Crystals with the zinc-blende structure: computed density, degree of spin polarisation near the Fermi level, lattice parameter a and Fermi velocity

Below are 8 crystals with the zinc-blende structure with their density, degree of spin polarisation near the Fermi level, lattice parameter a and Fermi velocity. The values were calculated with PBEsol, using GPAW.

```
crystal  density (g/cm³)  degree of spin polarisation (%)   a (Å)  mean Fermi velocity (×10⁵ m/s)
MnAs               5.163                             4.58  5.5074                             4.9
MnSi               3.665                            16.96  5.3189                             4.6
CrP                3.868                            17.48  5.2229                             4.4
MoP                5.468                            21.28  5.3624                             2.6
MnSe               4.515                            39.83  5.8186                             2.2
NiO                5.798                            44.41  4.4067                             2.6
FeGe               5.623                            71.48  5.3341                             2.0
CeTe               5.002                            86.59  7.0841                             0.4
```

CeTe has the highest degree of spin polarisation near the Fermi level in the table (86.59 %). The lowest degree of spin polarisation near the Fermi level belongs to MnAs (4.58 %). On the whole, the degree of spin polarisation near the Fermi level is lower where the Fermi velocity is higher.

An exception is NiO: its Fermi velocity is higher than that of MnSe (2.6 ×10⁵ m/s against 2.2 ×10⁵ m/s), yet its degree of spin polarisation near the Fermi level is higher (44.41 % against 39.83 %). The 3 crystals that contain manganese have a mean degree of spin polarisation near the Fermi level of 20.46 %. For the others the mean is 48.25 %.